# Elastic constant C12, shear modulus and Poisson's ratio in a set of crystals of space group P3m1

This section reports calculated elastic constant C12, shear modulus and Poisson's ratio for 14 crystals of space group P3m1. All values come from PET-MAD-S 1.6 calculations carried out in UPET 0.3.1.

```
crystal,C12 (GPa),shear modulus (GPa),Poisson's ratio
MgHg2Te2Se,30.49,8.97,0.39
YScIn2N4,113.42,38.85,0.35
TaVN,124.27,88.71,0.34
Al3In3PN5,99.23,56.95,0.32
Ta2NbSiC4,129.71,88.01,0.32
WMoC,191.45,124.88,0.31
ZrTa2SiC4,117.02,85.03,0.31
Al5GaP2N4,88.72,74.63,0.28
Hf2MoCN2,156.36,117.54,0.28
Al6PN5,103.64,90.89,0.27
HfTiAsC,62.68,82.46,0.26
NbWSiC,143.88,139.95,0.26
HfNb2Mo3N6,170.01,185.02,0.24
YScAlN3,123.83,121.63,0.24
```

The highest elastic constant C12 in the table belongs to WMoC (191.45 GPa). The lowest elastic constant C12 belongs to MgHg2Te2Se (30.49 GPa). On balance, a higher elastic constant C12 goes with a higher shear modulus in this set. One departure from the trend involves YScIn2N4 and HfTiAsC. The elastic constant C12 is 113.42 GPa for YScIn2N4 and 62.68 GPa for HfTiAsC, whereas the shear modulus is 38.85 GPa and 82.46 GPa respectively, so the shear modulus of YScIn2N4 is lower despite its higher elastic constant C12. The comparison of Ta2NbSiC4 with Al6PN5 gives a further counter-example. The elastic constant C12 of Ta2NbSiC4 is higher (129.71 GPa versus 103.64 GPa), yet its shear modulus is lower, at 88.01 GPa as opposed to 90.89 GPa. Among the crystals that contain molybdenum, 3 in all, the mean elastic constant C12 comes to 172.61 GPa, whereas the other entries give a mean of 103.35 GPa.